# Crystals of space group P2: lattice parameter a, formation energy and lattice parameter b

For 7 crystals of space group P2, the lattice parameter a, formation energy and lattice parameter b were calculated with LDA using GPAW, and the results are given below.

```
crystal    a (Å)  formation energy (eV/atom)  b (Å)
YScTa2O8   4.943                      −3.596   5.46
Sc2TaNbO8  4.758                      −3.538   5.59
HfTi2VO8   5.338                      −3.270   5.35
HfSiSnO6   5.547                      −2.642   6.27
SiGeSnO6   5.340                      −2.084   5.97
SiSnCO6    4.685                      −1.879   5.40
SiSnPbO6   5.527                      −1.694   6.20
```

At the upper end of the range of lattice parameter a lies HfSiSnO6 with 5.547 Å. At the lower end lies SiSnCO6 with 4.685 Å. In general, a larger lattice parameter a goes with a larger lattice parameter b in this table, although the relation does not hold for every pair. An exception to this tendency is HfTi2VO8: its lattice parameter a is larger than that of Sc2TaNbO8 (5.338 Å against 4.758 Å), yet its lattice parameter b is smaller (5.35 Å against 5.59 Å).